## Poisson's ratio, volume per atom and shear modulus in crystals that contain cobalt

This table gives calculated Poisson's ratio, volume per atom and shear modulus of 12 crystals that contain cobalt. The calculations were done with EAM in LAMMPS 22 Jul 2025.

```
crystal	Poisson's ratio	volume per atom (Å³)	shear modulus (GPa)
CoNi2Cu (Pmm2)	0.30	11.171	75.5
Fe2Co3Ni2Pd (Pmm2)	0.35	11.750	51.3
CoNiCu (Cm)	0.30	11.337	66.3
Co2Ni2Pd (R-3m)	0.33	11.955	63.8
CoNi3Pd4 (R-3m)	0.35	13.202	52.8
Co3Ni3Pd2 (Pm)	0.34	12.159	56.0
Fe2Co2Ni3Pt (Pmm2)	0.35	11.387	56.9
CoCuPt2 (P2/m)	0.37	12.862	59.0
Fe6CoPt (R-3m)	0.32	11.545	86.1
Co2Cu4PdPt (P4mm)	0.34	12.371	47.2
Al2CoNi (P2_1)	0.31	11.708	75.0
CoNiPd2 (P-6m2)	0.36	13.230	49.9
```

The 6 crystals that contain palladium have a mean Poisson's ratio of 0.34, the others one of 0.33. In general, the Poisson's ratio increases with the volume per atom, though not in every case. Compare Co2Ni2Pd and Fe2Co2Ni3Pt. With 11.955 Å³, the volume per atom of Co2Ni2Pd is larger than the 11.387 Å³ of Fe2Co2Ni3Pt, yet its Poisson's ratio, 0.33, is lower than 0.35.